Table of effective hole mass, minimum direct gap and effective electron mass for crystals that contain tin

Included here are 9 crystals that contain tin, each with its effective hole mass, minimum direct gap and effective electron mass. The calculations were carried out in SIESTA 5.4.2 at the PBE+D3(BJ) level. Geometry relaxation was done separately with PBEsol, and the resulting structures were used as they stood.

| crystal | structure | hole mass (mₑ) | minimum direct gap (eV) | electron mass (mₑ) |
|---|---|---|---|---|
| Al4SnO8 | C2/m | 4.5 | 3.548 | 0.41 |
| Si4SnC5 | R3m | 0.6 | 2.485 | 0.37 |
| SiGeSnN4 | P2_1/m | 1.5 | 1.902 | 0.29 |
| Rb2SrSnIBr5 | Pmmm | 0.2 | 1.211 | 0.25 |
| MgZnSn2O6 | R3 | 2.1 | 2.139 | 0.23 |
| Rb2CaSnIBr5 | Pmmm | 0.1 | 1.076 | 0.20 |
| Ge3SnO8 | Immm | 1.3 | 0.985 | 0.20 |
| ZnCdSn2O6 | R3 | 2.5 | 1.437 | 0.18 |
| MgCu2SnS4 | I-4 | 0.4 | 0.515 | 0.13 |

There is a broad tendency for a larger minimum direct gap to go with a larger effective electron mass. The trend does not hold for ZnCdSn2O6 and Rb2CaSnIBr5. Although ZnCdSn2O6 has the larger minimum direct gap of the two (1.437 eV versus 1.076 eV), its effective electron mass of 0.18 mₑ is smaller than that of Rb2CaSnIBr5 (0.20 mₑ). Across the set, effective electron mass ranges from 0.13 mₑ for MgCu2SnS4 to 0.41 mₑ for Al4SnO8. Not every crystal in this data set has necessarily been made. The calculations do not settle that question, and some entries are purely theoretical.